## Table of band gap, formation energy and mean nearest-neighbour distance for crystals that contain oxygen

My calculations with PBE in VASP gave the band gap, formation energy and mean nearest-neighbour distance of the 13 crystals that contain oxygen shown in the table.

```
crystal           band gap (eV)  formation energy (eV/atom)  mean nearest-neighbour distance (Å)
GaHO2 (P2_13)              2.35                       −1.43                                 1.38
LaYGa2O6 (P-3m1)           2.51                       −2.65                                 2.02
MgZn3Cd2O6 (R3)            0.67                       −1.47                                 2.03
WPb2O5 (Pnma)              1.71                       −1.69                                 2.06
Zn6TeSO4 (Cm)              0.91                       −1.07                                 2.10
MgZnPt6O8 (Pm-3)           0.00                       −0.62                                 2.11
Ti2HgO2 (P4mm)             0.00                       −1.59                                 2.16
LuYO3 (R3c)                4.55                       −3.62                                 2.20
La2HfPbO6 (R-3)            2.57                       −2.96                                 2.20
La3AlO6 (P3m1)             2.39                       −3.03                                 2.26
K2MgPbO4 (F-43m)           1.19                       −1.32                                 2.39
Yb3SnO (Pm-3m)             0.00                       −1.80                                 2.57
Na6GeO (P-6m2)             0.00                       −0.26                                 2.71
```

There is a rough trend in the table. The crystals with a higher formation energy usually have a smaller band gap. For K2MgPbO4 and Yb3SnO, the relation is reversed. The formation energy of K2MgPbO4 is higher (−1.32 eV/atom against −1.80 eV/atom), but its band gap is larger (1.19 eV against 0.00 eV). The comparison of Zn6TeSO4 with Ti2HgO2 breaks the tendency too: Zn6TeSO4 has a higher formation energy, −1.07 eV/atom rather than −1.59 eV/atom, but a band gap that is larger, 0.91 eV rather than 0.00 eV. If I only take the 3 crystals that contain lanthanum, the mean band gap is 2.49 eV. The other crystals give a mean of 1.14 eV.